### The outward shift of the neighbours and maximum gap near the Fermi level of point defects in crystals that contain zinc from calculation

The table below lists the outward shift of the neighbours and maximum gap near the Fermi level of 14 point defects in crystals that contain zinc, all calculated with PBEsol in the unnamed code.

```
crystal     crystal structure                                               defect  mean outward shift of neighbours (Å)  max. gap near the Fermi level (eV)
Zn2SiO4                 I-42d                         Si vacancy, cell of 27 atoms                                  0.17                                 2.0
Mg3ZnSi4N8                 P1            N vacancy (site 2 of 8), cell of 31 atoms                                  0.03                                 1.7
Zn2SeS                    R3m                          S vacancy, cell of 27 atoms                                 -0.21                                 1.7
MgZnSn2O6                  R3            O vacancy (site 1 of 2), cell of 39 atoms                                  0.03                                 1.6
Zn3Al2SnO8                 Cm            O vacancy (site 8 of 8), cell of 27 atoms                                 -0.11                                 1.3
MgZnO2                   C2/m  O vacancy (next to 4 Mg and 2 Zn), cell of 23 atoms                                 -0.04                                 1.3
Mg3Zn2O5                 R-3m  O vacancy (next to 3 Mg and 3 Zn), cell of 39 atoms                                 -0.04                                 1.3
MgZn4O5                   I-4                  Mg-on-Zn antisite, cell of 40 atoms                                  0.00                                 1.2
Zn2Cd2SeS3                R3m           S vacancy (next to 4 Cd), cell of 31 atoms                                 -0.38                                 1.1
ZnIn2O4                spinel                         In vacancy, cell of 27 atoms                                  0.18                                 1.1
ZnCdTe2                  P3m1           Te vacancy (site 2 of 6), cell of 35 atoms                                  0.00                                 1.0
MgZnHgTe3                P3m1                  Mg-on-Zn antisite, cell of 24 atoms                                  0.11                                 0.5
Zn3Hg2S5                  R3m    Hg-on-Zn antisite (site 2 of 3), cell of 30 atoms                                  0.17                                 0.3
Zn3Hg2Se5                Imm2                  Zn-on-Hg antisite, cell of 30 atoms                                 -0.17                                 0.2
```

The maximum gap near the Fermi level and the outward shift of the neighbours seem to vary independently in this set of crystals, with no clear pattern linking them. The maximum gap near the Fermi level ranges from 0.2 eV for the Zn-on-Hg antisite in Zn3Hg2Se5 up to 2.0 eV for the Si vacancy in Zn2SiO4.